# Calculated densities of states near the Fermi level of crystals that contain palladium

Below are 17 crystals that contain palladium. Their densities of states near the Fermi level were computed at the PBE level with CP2K 2026.2. Before these calculations, all structures had been relaxed with LDA. The calculations do not produce the mean atomic mass. That value is fixed by the composition of each crystal.

| crystal | mean atomic mass (u) | DOS within 0.2 eV of the Fermi level (states/eV per atom) |
|---|---|---|
| PdPtSi2 (Pmc2_1) | 89.42 | 0.25 |
| NiPdRuSi6 (P3m1) | 48.30 | 0.25 |
| PdSi (Pnma) | 67.25 | 0.27 |
| InPd2As (Pmn2_1) | 100.65 | 0.28 |
| Ni3PdSi4 (Pm) | 49.35 | 0.28 |
| GaInPd4 (P-6m2) | 101.70 | 0.29 |
| LaPd2As2 (I4/mmm) | 100.32 | 0.29 |
| FeCoPd2B4 (Pm) | 46.36 | 0.30 |
| NiPdSi2 (P2_1/m) | 55.32 | 0.30 |
| LaPd2Sb2 (P4/nmm) | 119.05 | 0.33 |
| PdIrRuSi6 (P3m1) | 63.14 | 0.35 |
| LaGa3Pd (I-4m2) | 90.90 | 0.39 |
| LiCdAu2Pd4 (Pmmm) | 117.37 | 0.41 |
| CoHgPd2O4 (C2/m) | 67.04 | 0.44 |
| Pd2Si (P6_3/mmc) | 80.31 | 0.44 |
| TiPdRuSi6 (P3m1) | 47.10 | 0.46 |
| Ni2PdPtO4 (C2/m) | 60.36 | 0.67 |

Take PdSi (mean atomic mass 67.25 u) and CoHgPd2O4 (mean atomic mass 67.04 u). These values are close. The densities of states near the Fermi level, 0.27 states/eV per atom and 0.44 states/eV per atom, are not. We look for a trend between the mean atomic mass and the density of states near the Fermi level. This table shows none.